## Formation energy, Fermi velocity and mean nearest-neighbour distance of crystals that contain carbon

Calculations with PBE+rVV10L in VASP 6.6.1 give the formation energy, Fermi velocity and mean nearest-neighbour distance for the 6 crystals that contain carbon in the table below. Unlike the other columns, the mean atomic mass needs no calculation of this kind, since the formula alone fixes it.

```
crystal  structure  mean atomic mass (u)  formation energy (eV/atom)  mean Fermi velocity (×10⁵ m/s)  mean nearest-neighbour distance (Å)
NbVC2       P4/mmm                  42.0                       -0.44                             4.9                                2.168
TiNbC2      P4/mmm                  41.2                       -0.75                             6.1                                2.207
NbC        WC type                  52.5                       -0.21                             3.6                                2.271
HfNbC2      P4/mmm                  73.9                       -0.79                             6.9                                2.277
ZrNbC2      P4/mmm                  52.0                       -0.74                             6.6                                2.291
SnC      rock salt                  65.4                        1.15                             6.6                                2.391
```

Crystals with a higher mean atomic mass mostly have a larger mean nearest-neighbour distance as well. NbVC2 and TiNbC2 go against this. Although NbVC2 has the higher mean atomic mass of the two (42.0 u and 41.2 u), its mean nearest-neighbour distance of 2.168 Å is smaller than the 2.207 Å of TiNbC2.

In TiNbC2 2.207 Å, ZrNbC2 2.291 Å, HfNbC2 2.277 Å, one element moves down its group, but the mean nearest-neighbour distance does not follow a steady rise or fall. The mean nearest-neighbour distance is largest for SnC, at 2.391 Å, and smallest for NbVC2, at 2.168 Å.